Comparing crystals that contain germanium by transverse speed of sound and minimum optical phonon frequency

Here we look at 11 crystals that contain germanium. For each one, the table gives the transverse speed of sound and minimum optical phonon frequency as calculated with PET-OMat-S using UPET.

<table>
<tr><th>crystal</th><th>transverse speed of sound (km/s)</th><th>min. optical phonon at Γ (cm⁻¹)</th></tr>
<tr><td>AlNi4Ge3 (Im-3m)</td><td>1.544</td><td>12</td></tr>
<tr><td>Fe3GeC (Pm-3m)</td><td>3.736</td><td>91</td></tr>
<tr><td>Fe6RuGe (P4/mmm)</td><td>2.831</td><td>114</td></tr>
<tr><td>MgGeAs2 (Pna2_1)</td><td>2.514</td><td>51</td></tr>
<tr><td>Hf5GeN8 (R-3m)</td><td>2.662</td><td>50</td></tr>
<tr><td>WGe (WC type)</td><td>2.419</td><td>182</td></tr>
<tr><td>Zr4Ir7Ge6 (Im-3m)</td><td>2.700</td><td>−34</td></tr>
<tr><td>Si4Ge5Sn (R3m)</td><td>3.218</td><td>40</td></tr>
<tr><td>GePb2C (P-4m2)</td><td>1.492</td><td>60</td></tr>
<tr><td>GeSeS (Imma)</td><td>2.242</td><td>65</td></tr>
<tr><td>CoNi7SiGe7 (Cm)</td><td>2.581</td><td>67</td></tr>
</table>

Looking down the column, WGe has the highest minimum optical phonon frequency in the table (182 cm⁻¹), while Zr4Ir7Ge6 has the lowest (−34 cm⁻¹). A first guess might be that transverse speed of sound and minimum optical phonon frequency go together, but in this table they show no clear relation.

As a beginner, you may be surprised to see negative phonon frequencies in this table. They are how imaginary frequencies are written, and they show that the structure is not stable in this form.